**Calculated values of mean nearest-neighbour distance and elastic constant C44 for crystals with the Heusler structure that contain indium**

This table collects calculated values of mean nearest-neighbour distance and elastic constant C44 for 10 crystals with the Heusler structure that contain indium. The calculations used PET-OMat-S as implemented in UPET 0.3.1.

| crystal | mean nearest-neighbour distance (Å) | C44 (GPa) |
|---|---|---|
| Sr2LaIn | 3.6767 | 15.44 |
| Sr2NdIn | 3.6594 | 18.83 |
| Sr2SmIn | 3.6492 | 20.04 |
| Ta2InMo | 2.8711 | 31.83 |
| Li2InCu | 2.7252 | 36.59 |
| Li2GdIn | 2.9958 | 36.86 |
| MgInAg2 | 2.9238 | 41.28 |
| InAg2Au | 2.9052 | 44.73 |
| LiIn2Pd | 2.8674 | 46.76 |
| LiIn2Pt | 2.8622 | 52.94 |

Of all crystals in the table, Sr2LaIn has the largest mean nearest-neighbour distance, at 3.6767 Å. The smallest mean nearest-neighbour distance belongs to Li2InCu, at 2.7252 Å. The mean nearest-neighbour distance and the elastic constant C44 broadly run in opposite directions. The tendency does not hold for InAg2Au and Li2InCu. Although the mean nearest-neighbour distance is larger for InAg2Au, at 2.9052 Å compared with 2.7252 Å, its elastic constant C44 of 44.73 GPa is higher than the 36.59 GPa of Li2InCu. Ta2InMo and LiIn2Pt have nearly the same mean nearest-neighbour distance, 2.8711 Å and 2.8622 Å. Their elastic constants C44 differ clearly, at 31.83 GPa and 52.94 GPa.